We calculate the mean nearest-neighbour distance and formation energy of 9 crystals of three elements with SevenNet-l3i5, using SevenNet, and collect the results in the table below.

```
crystal            mean nearest-neighbour distance (Å)  formation energy (eV/atom)
AgS3N (R3c)                                     1.8690                      0.4237
SrSeO4 (F-43m)                                  1.9063                     −1.3587
CdAl2O4 (spinel)                                1.9851                     −2.4362
Ni3PtSi4 (Pm)                                   2.3102                     −0.5600
ZrFe2Si2 (I4/mmm)                               2.3818                     −0.6904
Fe3Co4Ni (Amm2)                                 2.4493                     −0.0687
Co2NiCu (P2/m)                                  2.4780                      0.0532
CeGa2Ir2 (I4/mmm)                               2.6445                     −0.6589
Ba2NCl (R-3m)                                   2.9570                     −1.3688
```

The formation energy does not follow the mean nearest-neighbour distance in any clear way here. The formation energy ranges from −2.4362 eV/atom for CdAl2O4 to 0.4237 eV/atom for AgS3N.